In the following table, 7 crystals of three elements are compared by their band gaps. These values come from calculations with HSE06 in PySCF 2.15.1. The crystal structures used here had been relaxed beforehand with a different method, rev-vdW-DF2. The mean atomic mass is included for comparison. It is found from the formula rather than from the calculations.

```
crystal          mean atomic mass (u)  band gap (eV)
GeSnO2 (Cmc2_1)                 55.83           2.22
ZnSnO2 (Cmc2_1)                 54.02           1.59
Ge2SeS (Pmc2_1)                 64.07           1.48
Zn2GeSe3 (P3m1)                 73.38           1.41
GeSnS2 (Cmc2_1)                 63.86           1.30
W2TeSe3 (P3m1)                 122.03           1.27
In2PCl (P-6m2)                  74.02           1.06
```

The largest band gap is found for GeSnO2 and the smallest for In2PCl, with values of 2.22 eV and 1.06 eV. Crystals with a larger band gap mostly have a lower mean atomic mass, although this is a tendency and not a strict rule. GeSnO2 departs from this tendency: its band gap is larger than that of ZnSnO2 (2.22 eV against 1.59 eV), yet its mean atomic mass is higher (55.83 u against 54.02 u).